The following table reports calculated values of the maximum atomic spin moment and distance to the site's neighbours for 6 point defects in crystals that contain sulfur, obtained at the r2SCAN+rVV10 level in the unnamed code.

```
crystal    crystal structure                      defect  max. spin moment of an atom (μB)  mean distance to neighbours (Å)
AgGaS2                 I-42d  Pb-doped, cell of 64 atoms                               0.1                            2.648
GeSn2Se5S                  –             16.7% In, sheet                               0.1                            2.701
HfS2               CdI2 type  Ir-doped, cell of 27 atoms                               0.3                            2.433
CuInS2                 I-42d  Ni-doped, cell of 40 atoms                               1.3                            2.249
ZnS                   P6_3mc  Ni-doped, cell of 32 atoms                               1.4                            2.268
SnS2               CdI2 type  Mn-doped, cell of 27 atoms                               3.2                            2.402
```

In most of these crystals a larger maximum atomic spin moment is matched by a smaller distance to the site's neighbours, although this holds as a tendency rather than a rule. One departure from the trend concerns Mn-doped SnS2 and Ni-doped CuInS2. Although the maximum atomic spin moment of Mn-doped SnS2 is larger, at 3.2 μB compared with 1.3 μB, its distance to the site's neighbours is larger, 2.402 Å against 2.249 Å. Ni-doped CuInS2 has the smallest distance to the site's neighbours in the table, 2.249 Å, whereas that of GeSn2Se5S with 16.7% In, 2.701 Å, is the largest.